**Calculated band gap and mean nearest-neighbour distance of crystals of space group P3m1 that contain sulfur**

Listed below are the band gap and mean nearest-neighbour distance of 15 crystals of space group P3m1 that contain sulfur, as calculated with r2SCAN in the unnamed plane-wave code.

```
crystal     band gap (eV)  mean nearest-neighbour distance (Å)
AuBS2                 0.3                                1.976
Zn2BeSe2S             2.5                                2.308
Zn3HgSeS3             1.3                                2.377
Zn3PbS4               1.0                                2.392
Nb4CS3                0.0                                2.414
Zn2Hg2TeS3            0.0                                2.458
ZnHg2SeS2             0.0                                2.483
Mg6TeSeS4             1.9                                2.486
Hg6SeS5               0.0                                2.576
Cd6Se5S               1.1                                2.626
CdHgTeS               0.0                                2.636
Hg6Se5S               0.0                                2.649
Cd3SiS                0.0                                2.752
HgGeS                 1.2                                2.761
Sr3SiS                0.8                                3.044
```

Values of the mean nearest-neighbour distance range from 1.976 Å for AuBS2 to 3.044 Å for Sr3SiS. Within this set, the mean nearest-neighbour distance cannot be inferred from the band gap, as no clear trend connects the two.